Using SIESTA 5.4.2 with LDA, the effective hole mass and minimum direct gap were calculated for 11 crystals of four elements, and the results are collected in the table below. Before these calculations, the crystal structures were relaxed with r2SCAN+D3(BJ), which is another method.

```
crystal	hole mass (mₑ)	minimum direct gap (eV)
H2C4SN (P2_1/c)	2.59	2.8
AgBiP2Se6 (R-3)	1.24	1.3
ZnCdH4O4 (P2/m)	1.18	2.0
NaSbP2Se6 (C2)	0.98	1.3
AlB3PN3 (Pmm2)	0.91	1.6
Zr2PtSnS8 (C2/m)	0.63	0.8
CuSbP2Se6 (C2)	0.60	1.0
ZrHf2Se5S (Cm)	0.54	0.6
AlB3AsN3 (Pmm2)	0.41	1.0
Al2B4PN5 (P3m1)	0.20	0.6
Ga3In3Te2Se4 (Cm)	0.16	0.4
```

The minimum direct gap ranges from 0.4 eV for Ga3In3Te2Se4 up to 2.8 eV for H2C4SN. As a rough trend, the effective hole mass is larger for crystals whose minimum direct gap is larger. An exception is AlB3PN3: its minimum direct gap is larger than that of AgBiP2Se6 (1.6 eV against 1.3 eV), yet its effective hole mass is smaller (0.91 mₑ against 1.24 mₑ).